Listed here are 9 crystals of space group P3m1 that contain nitrogen together with their elastic constant C11, elastic constant C13 and Young's modulus, each obtained from a MACE-MPA-0 calculation in MACE 0.3.16.

| crystal | C11 (GPa) | C13 (GPa) | Young's modulus (GPa) |
|---|---|---|---|
| MgHfN2 | 331.68 | 71 | 178.07 |
| ZrHf2VN4 | 439.37 | 132 | 344.98 |
| Zr5NbC3N3 | 473.31 | 156 | 401.96 |
| VCrWN3 | 494.65 | 179 | 332.58 |
| TiCr3Mo4N8 | 568.75 | 236 | 433.93 |
| VWCN | 543.50 | 220 | 360.90 |
| Ta3NbN4 | 264.85 | 212 | 102.29 |
| MnSnPN | 72.13 | 47 | 48.06 |
| Ta2Mo2CN3 | 550.78 | 237 | 353.01 |

Taken as a whole, the table shows a tendency for the elastic constant C11 to be higher in crystals whose Young's modulus is higher. For Zr5NbC3N3 (Young's modulus 401.96 GPa, elastic constant C11 473.31 GPa) and Ta2Mo2CN3 (Young's modulus 353.01 GPa, elastic constant C11 550.78 GPa), the tendency fails: the higher Young's modulus belongs to Zr5NbC3N3, yet its elastic constant C11 is lower. The Young's modulus is highest for TiCr3Mo4N8 and lowest for MnSnPN, with values of 433.93 GPa and 48.06 GPa. The 3 crystals that contain carbon have a mean Young's modulus of 371.96 GPa, and the others one of 239.99 GPa.